**Calculated longitudinal speed of sound, c-axis product of resistivity and mean free path, elastic constant C11 and c-axis Drude plasma energy for crystals of two elements**

Here are 10 crystals of two elements with their longitudinal speed of sound, c-axis product of resistivity and mean free path, elastic constant C11 and c-axis Drude plasma energy. Every value comes from a PBEsol calculation in VASP 6.6.1.

```
crystal            longitudinal speed of sound (km/s)  c-axis product of resistivity and mean free path (×10⁻¹⁶ Ω m²)  C11 (GPa)  c-axis Drude plasma energy (eV)
Pd3Si2 (P-3m1)                                   5.06                                                             8.6      237.5                            6.567
Co3Cu (P4/mmm)                                   5.99                                                             8.0      366.8                            5.867
In3Rh2 (P-3m1)                                   4.50                                                            12.2      197.9                            5.022
NbMo (CsCl type)                                 6.07                                                             6.2      407.9                            8.521
Ag2F (CdI2 type)                                 3.89                                                            69.6      129.3                            2.637
PdRu (P4/mmm)                                    5.98                                                             3.2      432.5                            8.227
AlCu (NiAs type)                                 5.84                                                            11.5      181.7                            6.518
LaHg2 (P6/mmm)                                   2.93                                                             7.6      138.3                            6.328
AlAg (I4_1/amd)                                  4.19                                                             9.4      135.1                            7.471
Co2Cu (CdI2 type)                                5.96                                                             9.2      383.2                            5.829
```

The longitudinal speed of sound spans from LaHg2, at 2.93 km/s, to NbMo, at 6.07 km/s. On the whole, the crystals with a higher longitudinal speed of sound are also the ones with a higher elastic constant C11. Take Co3Cu and PdRu: the longitudinal speed of sound is higher for Co3Cu (5.99 km/s against 5.98 km/s), but the elastic constant C11 is lower (366.8 GPa against 432.5 GPa). Split the table: the 3 crystals that contain copper average 5.93 km/s in longitudinal speed of sound, the remaining ones 4.66 km/s.